## Point defects in crystals that contain oxygen, calculated distance to the site's neighbours and change in volume per atom

Calculations with PET-OMat-S in UPET 0.3.1 gave the distance to the site's neighbours and change in volume per atom shown here. The set covers 14 point defects in crystals that contain oxygen.

```
crystal    crystal structure                                           defect  mean distance to neighbours (Å)  change in volume (%)
ScZnInO4                Imma                       Ga-doped, cell of 28 atoms                           2.0662                -1.387
HfO2                P4_2/nmc                                          6.25% W                           2.1033                -0.465
SrTiO3                I4/mcm                       La-doped, cell of 40 atoms                           2.7443                 0.046
MgCdSn2O6                 R3                       Tl-doped, cell of 40 atoms                           2.3775                 0.757
WMoO6                   Amm2                       Nb-doped, cell of 32 atoms                           1.9208                 0.832
Mg3ZnO4                 Cmmm                       Al-doped, cell of 32 atoms                           2.0077                 1.134
SiGeO4                    C2                       Ga-doped, cell of 36 atoms                           1.8369                 1.398
ZnO                 wurtzite                        F-doped, cell of 36 atoms                           2.2161                 1.568
LiTaO3                   R3c                       Sc-doped, cell of 40 atoms                           2.1487                 1.932
Ba2TaAlO6              Fm-3m                       Hf-doped, cell of 40 atoms                           2.0662                 2.903
Ta3VO10                   Pm                                            5% Cl                           2.5790                 3.103
Mg2ZnHgO4               Pmmm  12.5% Sb, +1% biaxial strain in the (100) plane                           2.4072                 3.708
Zn2SiO4                I-42d                       Sn-doped, cell of 28 atoms                           1.9746                 4.363
Li3PO4                Pmn2_1                       Sn-doped, cell of 32 atoms                           1.9787                 5.782
```

The change in volume per atom gives no useful guide to the distance to the site's neighbours for these crystals. The distance to the site's neighbours is largest for La-doped SrTiO3 and smallest for Ga-doped SiGeO4. The two values are 2.7443 Å and 1.8369 Å.